LDA calculations in GPAW 26.7.0 supply the Young's modulus, longitudinal speed of sound, minimum optical phonon frequency and transverse speed of sound for the 6 crystals that contain platinum of this table.

| crystal | Young's modulus (GPa) | longitudinal speed of sound (km/s) | min. optical phonon at Γ (cm⁻¹) | transverse speed of sound (km/s) |
|---|---|---|---|---|
| Al2Pt (antifluorite) | 117 | 5.0 | 241.90 | 2.3 |
| AlCuPt (Imm2) | 182 | 4.9 | 124.81 | 2.4 |
| HfPtSi (half-Heusler) | 193 | 4.8 | 187.67 | 2.4 |
| TaPt (Pmma) | 329 | 4.7 | 70.68 | 2.5 |
| ZrPtGe (half-Heusler) | 178 | 4.9 | 181.34 | 2.5 |
| PtW (Pmma) | 435 | 5.2 | 91.42 | 2.8 |

Al2Pt has the highest minimum optical phonon frequency in the table (241.90 cm⁻¹). The lowest belongs to TaPt (70.68 cm⁻¹). As a rule, the Young's modulus is lower where the minimum optical phonon frequency is higher, with some exceptions. One exception is HfPtSi. It has a higher minimum optical phonon frequency than AlCuPt, 187.67 cm⁻¹ against 124.81 cm⁻¹, but a higher Young's modulus, 193 GPa against 182 GPa.